This table covers 10 point defects in crystals that contain oxygen. The gap between filled and empty levels and distance to the site's neighbours shown for each were computed with r2SCAN, and the runs were done in the unnamed plane-wave code.

```json
[
  {"crystal": "YGaO3", "crystal structure": "P6_3cm", "defect": "Se-doped, cell of 30 atoms", "gap between filled and empty levels (eV)": 2.8, "mean distance to neighbours (Å)": 2.2827},
  {"crystal": "Nb2O5", "crystal structure": "C2/c", "defect": "Fe-doped, cell of 28 atoms", "gap between filled and empty levels (eV)": 1.4, "mean distance to neighbours (Å)": 1.8786},
  {"crystal": "MgZn3O4", "crystal structure": "P3m1", "defect": "Se-doped, cell of 32 atoms", "gap between filled and empty levels (eV)": 0.8, "mean distance to neighbours (Å)": 2.3394},
  {"crystal": "PbSb2S3O3", "crystal structure": "Cm", "defect": "Ge-doped, cell of 27 atoms", "gap between filled and empty levels (eV)": 0.8, "mean distance to neighbours (Å)": 1.8480},
  {"crystal": "Na3VO4", "crystal structure": "I-42m", "defect": "Mo-doped, cell of 32 atoms", "gap between filled and empty levels (eV)": 0.7, "mean distance to neighbours (Å)": 1.8276},
  {"crystal": "YAlO3", "crystal structure": "Pnma", "defect": "Sn-doped, cell of 40 atoms", "gap between filled and empty levels (eV)": 0.5, "mean distance to neighbours (Å)": 2.1484},
  {"crystal": "LaNbO4", "crystal structure": "I4_1/a", "defect": "12.5% Hf", "gap between filled and empty levels (eV)": 0.0, "mean distance to neighbours (Å)": 1.9769},
  {"crystal": "SrTiO3", "crystal structure": "I4/mcm", "defect": "N-doped, cell of 40 atoms", "gap between filled and empty levels (eV)": 0.0, "mean distance to neighbours (Å)": 1.9572},
  {"crystal": "MgZnSiO4", "crystal structure": "Imma", "defect": "Al-doped, cell of 56 atoms", "gap between filled and empty levels (eV)": 0.0, "mean distance to neighbours (Å)": 1.9395},
  {"crystal": "Si3SnO8", "crystal structure": "Immm", "defect": "In-doped, cell of 48 atoms", "gap between filled and empty levels (eV)": 0.0, "mean distance to neighbours (Å)": 2.0466}
]
```

Of all the crystals listed, Se-doped MgZn3O4 has the largest distance to the site's neighbours (2.3394 Å) and Mo-doped Na3VO4 the smallest (1.8276 Å). Across the table, the distance to the site's neighbours does not follow the gap between filled and empty levels in any obvious way.